Listed below are 6 films with (11-20) faces together with their mean nearest-neighbour distance and surface energy. Each value is the result of a SevenNet-0 calculation performed in SevenNet 0.13.0.

```
crystal	crystal structure	film	mean nearest-neighbour distance (Å)	surface energy (J/m²)
NaBiF4(11-20)	R-3m	4.1 Å	2.22	0.22
ZrHf2CN(11-20)	R3m	6.5 Å	2.12	2.06
ScGaHgO4(11-20)	R3m	6.7 Å	1.96	0.50
CrN(11-20)	WC type	5.4 Å	1.89	1.63
GaAlN2(11-20)	P3m1	9.5 Å	1.88	1.91
KCaCO3F(11-20)	P-6m2	10.3 Å	1.79	0.43
```

At the two ends of the range in surface energy are NaBiF4(11-20), with 0.22 J/m², and ZrHf2CN(11-20), with 2.06 J/m². In this table, the mean nearest-neighbour distance shows no clear dependence on the surface energy. Dividing the table into the 3 crystals that contain nitrogen and the remainder gives mean surface energies of 1.87 J/m² and 0.38 J/m², respectively.